Minimum optical phonon frequency, maximum zone-centre phonon frequency without LO shift and volume per atom of crystals of space group P3m1, calculated values

Using GPAW at the PBE+D3 level, I obtained the minimum optical phonon frequency, maximum zone-centre phonon frequency without LO shift and volume per atom of 10 crystals of space group P3m1, as listed below. Unlike the other columns, the mean atomic mass comes from the formula and not from any calculation.

| crystal | min. optical phonon at Γ (cm⁻¹) | max. phonon at Γ, no LO shift (cm⁻¹) | mean atomic mass (u) | volume per atom (Å³) |
|---|---|---|---|---|
| GeSeS | 137 | 348.67 | 61.22 | 21.6 |
| Cd2SeS | 35 | 262.23 | 83.96 | 26.7 |
| AlGaSbAs | 47 | 352.05 | 73.35 | 26.5 |
| InBSbAs | 39 | 570.38 | 80.58 | 23.0 |
| In2AsP | 42 | 299.83 | 83.88 | 27.2 |
| GaAlAs2 | 61 | 352.98 | 61.64 | 23.3 |
| GaAlN2 | 180 | 711.87 | 31.18 | 11.3 |
| ZnCdTe2 | 30 | 173.39 | 108.25 | 31.3 |
| Ga4Te3S | 17 | 291.40 | 86.72 | 28.8 |
| Al4Se3S | 22 | 465.72 | 47.11 | 24.3 |

Crystals with a larger volume per atom mostly have a higher mean atomic mass as well. The tendency does not hold for Al4Se3S and InBSbAs: although the volume per atom of Al4Se3S (24.3 Å³) is larger than that of InBSbAs (23.0 Å³), the mean atomic mass of Al4Se3S (47.11 u) is lower than that of InBSbAs (80.58 u). Of the crystals in the table, 4 contain aluminium. Their mean volume per atom is 21.4 Å³, against 26.4 Å³ for the remaining ones.